Results for crystals of space group P6_3/mmc that contain boron: minimum optical phonon frequency, elastic constant C12 and elastic constant C11

The calculations used PET-OMAD-S as implemented in UPET. They were carried out for 7 crystals of space group P6_3/mmc that contain boron. The table gives the resulting minimum optical phonon frequency, elastic constant C12 and elastic constant C11.

<table>
<tr><th>crystal</th><th>min. optical phonon at Γ (cm⁻¹)</th><th>C12 (GPa)</th><th>C11 (GPa)</th></tr>
<tr><td>ReB2</td><td>146.7</td><td>129.83</td><td>586.88</td></tr>
<tr><td>OsB2</td><td>130.3</td><td>165.83</td><td>434.56</td></tr>
<tr><td>Nb2BAs</td><td>116.0</td><td>99.83</td><td>283.35</td></tr>
<tr><td>InSiB</td><td>-47.4</td><td>111.98</td><td>194.19</td></tr>
<tr><td>Ti3SiB2</td><td>91.4</td><td>110.34</td><td>193.26</td></tr>
<tr><td>InGeB</td><td>-30.3</td><td>82.67</td><td>189.01</td></tr>
<tr><td>Ti2GaB</td><td>85.9</td><td>83.45</td><td>180.21</td></tr>
</table>

Crystals with a higher elastic constant C12 mostly have a higher elastic constant C11 as well. Compare OsB2 with ReB2. OsB2 has the higher elastic constant C12 of the two, 165.83 GPa against 129.83 GPa. Its elastic constant C11 is still lower, 434.56 GPa against 586.88 GPa. This pair is an exception. Sorted by elastic constant C12, the table starts with InGeB at 82.67 GPa. It ends with OsB2 at 165.83 GPa.

In the table, a minus sign marks a frequency as imaginary. Any imaginary frequency means the structure is not stable as given.